Crystals that contain iridium: calculated density and mean nearest-neighbour distance

I ran PET-OMAD-S calculations in UPET for 11 crystals that contain iridium and collected their density and mean nearest-neighbour distance in the table below.

| crystal | density (g/cm³) | mean nearest-neighbour distance (Å) |
|---|---|---|
| PtIr3 (Pmmn) | 22.478 | 2.6917 |
| Sc3AlIr4 (Im-3m) | 12.516 | 2.7167 |
| AlAg2Ir2As (P4mm) | 11.708 | 2.5015 |
| Al5CuIr (P-6m2) | 6.239 | 2.6333 |
| IrSi (zinc blende) | 9.854 | 2.2930 |
| RhIr (P4/nmm) | 17.787 | 2.6874 |
| ZrTiTa2Ir4Si4 (Pm) | 12.957 | 2.4896 |
| Al2CuIr (Cmme) | 9.722 | 2.5374 |
| Mg3Ir (P6_3/mmc) | 6.462 | 2.7828 |
| Ir3Ru (Cu3Au type) | 20.298 | 2.6963 |
| Ir3RuSi8 (Cmmm) | 8.273 | 2.4351 |

The mean nearest-neighbour distance ranges from 2.2930 Å for IrSi to 2.7828 Å for Mg3Ir. Within this table, the density does not follow the mean nearest-neighbour distance in either direction.